# Computed effective hole mass and minimum direct gap for crystals of three elements

For 11 crystals of three elements, the table gives the effective hole mass and minimum direct gap, all calculated in SIESTA at the PBE+D3 level.

| crystal | hole mass (mₑ) | minimum direct gap (eV) |
|---|---|---|
| Ga3In2N5 (C2) | 0.2 | 0.62 |
| GaInP2 (Cm) | 0.2 | 0.99 |
| ZnPbTe2 (P3m1) | 0.5 | 1.03 |
| Mg4CBr4 (I4/mmm) | 0.4 | 1.03 |
| Ga3In2P5 (C2) | 0.2 | 1.19 |
| Cd2PbTe3 (P3m1) | 0.6 | 1.27 |
| Ag3PO3 (R3c) | 0.6 | 1.46 |
| Al3As2P (Imm2) | 0.3 | 1.63 |
| BiSBr (Pnma) | 1.0 | 1.88 |
| GaBiO3 (R-3c) | 1.0 | 2.44 |
| LaBO3 (P2_1/m) | 1.4 | 4.37 |

- At 4.37 eV, the minimum direct gap of LaBO3 is the largest minimum direct gap here. The smallest minimum direct gap is that of Ga3In2N5, at 0.62 eV.
- In most cases, the crystals with a larger effective hole mass also show a larger minimum direct gap.
- Compare ZnPbTe2 with Al3As2P. Although the effective hole mass of ZnPbTe2 is larger (0.5 mₑ against 0.3 mₑ), its minimum direct gap is smaller, at 1.03 eV against 1.63 eV.